# Overview of the calculated band gaps of crystals that contain carbon

Calculations with G0W0@PBE, carried out in VASP, provided the band gaps of the 13 crystals that contain carbon given in the table. The crystal structures were relaxed beforehand with PBEsol. The mean atomic mass is not a calculated quantity. It follows directly from the chemical formula.

<table>
<tr><th>crystal</th><th>band gap (eV)</th><th>mean atomic mass (u)</th></tr>
<tr><td>TaInC2 (P6_3mc)</td><td>0.96</td><td>79.95</td></tr>
<tr><td>SnC (P6_3mc)</td><td>1.36</td><td>65.36</td></tr>
<tr><td>Si2PbC3 (I-4m2)</td><td>1.52</td><td>49.90</td></tr>
<tr><td>Mg3TeC (Pm-3m)</td><td>1.21</td><td>42.51</td></tr>
<tr><td>GeC (wurtzite)</td><td>3.10</td><td>42.32</td></tr>
<tr><td>CaPbC2O6 (R-3)</td><td>6.05</td><td>36.73</td></tr>
<tr><td>Si2SnC3 (Cmc2_1)</td><td>3.22</td><td>35.15</td></tr>
<tr><td>LiGaC (P6_3/mmc)</td><td>1.57</td><td>29.56</td></tr>
<tr><td>LiAgCO3 (P2_1)</td><td>3.81</td><td>29.14</td></tr>
<tr><td>Si5SnC6 (P31m)</td><td>3.20</td><td>27.60</td></tr>
<tr><td>TiSiC2 (P6_3mc)</td><td>1.67</td><td>24.99</td></tr>
<tr><td>MgAl2C2 (P-3m1)</td><td>2.45</td><td>20.46</td></tr>
<tr><td>CO2 (P4_12_12)</td><td>9.66</td><td>14.67</td></tr>
</table>

The band gaps and mean atomic masses in the table are broadly anticorrelated: crystals with a larger band gap mostly show a lower mean atomic mass. This trend is not followed by CaPbC2O6 and TiSiC2. For CaPbC2O6, the band gap is 6.05 eV and the mean atomic mass is 36.73 u, while for TiSiC2 they are 1.67 eV and 24.99 u. Thus the band gap of CaPbC2O6 is larger, but its mean atomic mass is higher.